Calculated elastic constant C13, elastic constant C11 and shear modulus for crystals of three elements

The elastic constant C13, elastic constant C11 and shear modulus of 10 crystals of three elements were calculated with PET-MAD-S 1.6, using UPET 0.3.1, and are given in the table.

```json
[
  {"crystal": "BaPtPb (P-6m2)", "C13 (GPa)": 32.3, "C11 (GPa)": 84, "shear modulus (GPa)": 11.81},
  {"crystal": "Ge3SnSe8 (P-4)", "C13 (GPa)": 21.0, "C11 (GPa)": 33, "shear modulus (GPa)": 12.19},
  {"crystal": "CuBiN2 (I-42d)", "C13 (GPa)": 116.2, "C11 (GPa)": 129, "shear modulus (GPa)": 26.49},
  {"crystal": "Pt2Bi3Sb (R-3)", "C13 (GPa)": 69.8, "C11 (GPa)": 142, "shear modulus (GPa)": 38.27},
  {"crystal": "Ga7As6P (R3)", "C13 (GPa)": 29.4, "C11 (GPa)": 127, "shear modulus (GPa)": 41.22},
  {"crystal": "MoSiC2 (P-4m2)", "C13 (GPa)": 169.7, "C11 (GPa)": 273, "shear modulus (GPa)": 56.07},
  {"crystal": "Re2MoO9 (P-3m1)", "C13 (GPa)": 188.7, "C11 (GPa)": 386, "shear modulus (GPa)": 118.27},
  {"crystal": "ReMoO6 (P4/mmm)", "C13 (GPa)": 52.4, "C11 (GPa)": 595, "shear modulus (GPa)": 119.41},
  {"crystal": "GaAlN2 (P-4m2)", "C13 (GPa)": 151.5, "C11 (GPa)": 400, "shear modulus (GPa)": 121.43},
  {"crystal": "TaAlC2 (R-3m)", "C13 (GPa)": 111.5, "C11 (GPa)": 523, "shear modulus (GPa)": 171.01}
]
```

Shear modulus is highest for TaAlC2 (171.01 GPa) and lowest for BaPtPb (11.81 GPa). A higher elastic constant C11 generally goes with a higher shear modulus here, though not in every case. Compare BaPtPb and Ge3SnSe8. BaPtPb has a higher elastic constant C11 (84 GPa vs 33 GPa), but its shear modulus is lower: 11.81 GPa vs 12.19 GPa.